Listed here are 8 crystals with the Heusler structure together with their lattice parameter a and density of states near the Fermi level. The calculations used LDA as implemented in VASP 6.6.1. The column of mean atomic mass is taken from the formulas alone.

\begin{tabular}{lrrr}
\hline
crystal & mean atomic mass (u) & a (Å) & DOS within 0.2 eV of the Fermi level (states/eV per atom) \\
\hline
LiGa2Co & 51 & 5.7172 & 0.492 \\
TiNi2Sb & 72 & 5.9957 & 0.560 \\
MnNi2Sn & 73 & 5.8937 & 0.703 \\
ZrNi2Sb & 83 & 6.1877 & 0.356 \\
LiIn2Ru & 84 & 6.3711 & 0.480 \\
TiPd2Sn & 95 & 6.3310 & 0.627 \\
HfNi2Sb & 104 & 6.1535 & 0.342 \\
LiIn2Pt & 108 & 6.4564 & 0.246 \\
\hline
\end{tabular}

On the whole, mean atomic mass follows lattice parameter a: where the lattice parameter a is larger, the mean atomic mass tends to be higher. Compare LiIn2Ru with HfNi2Sb. LiIn2Ru has the larger lattice parameter a, 6.3711 Å against 6.1535 Å, and still its mean atomic mass of 84 u is lower than the 104 u of HfNi2Sb. The lattice parameter a is largest for LiIn2Pt and smallest for LiGa2Co, at 6.4564 Å and 5.7172 Å respectively.